## Point defects in crystals that contain selenium: gap between filled and empty levels and defect formation energy

The gap between filled and empty levels and defect formation energy shown here for 6 point defects in crystals that contain selenium are calculated values. VASP 6.6.1 was used, with PBEsol as the method.

| crystal | crystal structure | defect | gap between filled and empty levels (eV) | defect formation energy (eV) |
|---|---|---|---|---|
| InCuSe2 | I-42d | Cu-on-Se antisite, cell of 32 atoms | 0.000 | 2.859 |
| GaInAg2Se4 | I-4 | In-on-Ag antisite (site 2 of 2), cell of 32 atoms | 0.000 | 0.950 |
| Cd6TeSe5 | P3m1 | Te-on-Se antisite (site 5 of 5), cell of 36 atoms | 0.060 | 0.431 |
| BiSbTe2Se | Cm | Sb-on-Bi antisite (next to 2 Se and 4 Te), cell of 30 atoms | 0.142 | 0.247 |
| Ga2In4Se5S | – | Ga-on-In antisite (site 2 of 4), sheet, cell of 36 atoms | 1.671 | -0.154 |
| ZnCdSeS | Pmm2 | Zn-on-Cd antisite, +0.75% biaxial strain in the (100) plane, cell of 32 atoms | 0.833 | -0.230 |

A tendency can be seen for the defect formation energy to be lower in crystals whose gap between filled and empty levels is larger. The Ga-on-In antisite in Ga2In4Se5S and the Zn-on-Cd antisite in ZnCdSeS go against this. Although the gap between filled and empty levels of the Ga-on-In antisite in Ga2In4Se5S (1.671 eV) is larger than that of the Zn-on-Cd antisite in ZnCdSeS (0.833 eV), a higher defect formation energy is obtained for the Ga-on-In antisite in Ga2In4Se5S: -0.154 eV against -0.230 eV. The energies listed are for neutral defects. Atoms removed or added are exchanged with the pure elements.